# Results for crystals that contain fluorine: effective electron mass and mean nearest-neighbour distance

The table below lists the effective electron mass and mean nearest-neighbour distance of 10 crystals that contain fluorine, which we calculate with LDA in Quantum ESPRESSO.

| crystal | electron mass (mₑ) | mean nearest-neighbour distance (Å) |
|---|---|---|
| Ba2Cl3F (Pn-3m) | 0.46 | 3.012 |
| Sr4Cl7F (P-43m) | 0.43 | 2.858 |
| Ba2ClF3 (Pn-3m) | 0.48 | 2.790 |
| BaF2 (fluorite) | 0.47 | 2.631 |
| Sr2ClF3 (Pn-3m) | 0.49 | 2.621 |
| CaClF (P4/nmm) | 0.59 | 2.490 |
| Rb2In2Br3F3 (R3m) | 0.63 | 2.489 |
| Cs2YAgF6 (Fm-3m) | 0.48 | 2.360 |
| Cs2NaYF6 (Fm-3m) | 0.43 | 2.344 |
| InF3 (ReO3 type) | 0.41 | 2.039 |

Ba2Cl3F has the largest mean nearest-neighbour distance in the table, 3.012 Å, and InF3 has the smallest, 2.039 Å. Comparing the effective electron mass with the mean nearest-neighbour distance, we see no consistent pattern in this table.